## Calculated distance to the site's neighbours and change in volume per atom of antimony-doped crystals

Below are the distance to the site's neighbours and change in volume per atom of 16 antimony-doped crystals. The values come from PBE+D3(BJ) calculations done in VASP 6.6.1, not from measurement.

| crystal | crystal structure | defect | mean distance to neighbours (Å) | change in volume (%) |
|---|---|---|---|---|
| GaInTeSe | R3m | Sb-doped, cell of 28 atoms | 2.6316 | -0.9 |
| Ga4TeSe3 | P3m1 | Sb-doped, cell of 32 atoms | 2.6586 | -0.8 |
| TiSnS4 | P3m1 | Sb-doped, cell of 24 atoms | 2.5772 | -0.2 |
| NbWTeSe3 | P3m1 | Sb-doped, cell of 24 atoms | 2.7465 | 0.1 |
| Te | C2 | Sb-doped, +1.5% biaxial strain in the (11-20) plane, cell of 24 atoms | 2.9566 | 0.1 |
| PtSn3Se8 | P2/m | Sb-doped, cell of 24 atoms | 2.7756 | 0.2 |
| SnSeS | P3m1 | Sb-doped, cell of 36 atoms | 2.7530 | 0.2 |
| TaWMo2Se8 | P3m1 | Sb-doped, cell of 36 atoms | 2.9164 | 0.2 |
| TiSn2Se5S | Cm | Sb-doped, cell of 27 atoms | 2.7210 | 0.4 |
| HfSeS | P3m1 | Sb-doped, cell of 36 atoms | 2.9090 | 0.8 |
| Mo2Se3S | P3m1 | Sb-doped, cell of 36 atoms | 2.7272 | 1.0 |
| CrWSe2S2 | P3m1 | Sb-doped, −2% biaxial strain in the (0001) plane, cell of 24 atoms | 2.6473 | 1.6 |
| WMoTeS3 | P3m1 | Sb-doped, −1.5% biaxial strain in the (0001) plane, cell of 24 atoms | 2.7804 | 2.0 |
| ScVTe2Se2 | P-6m2 | Sb-doped, cell of 24 atoms | 2.7326 | 2.0 |
| Pt2Se3S | P3m1 | Sb-doped, cell of 24 atoms | 2.6500 | 2.7 |
| Mo2TeS3 | Imm2 | Sb-doped, cell of 24 atoms | 2.7811 | 3.4 |

For these crystals, knowing the change in volume per atom tells you little about the distance to the site's neighbours. For the 9 entries that contain sulfur, the change in volume per atom averages 1.3 %. The remaining entries average 0.1 %. Of all entries, Sb-doped Mo2TeS3 has the largest change in volume per atom (3.4 %), while Sb-doped GaInTeSe has the smallest (-0.9 %).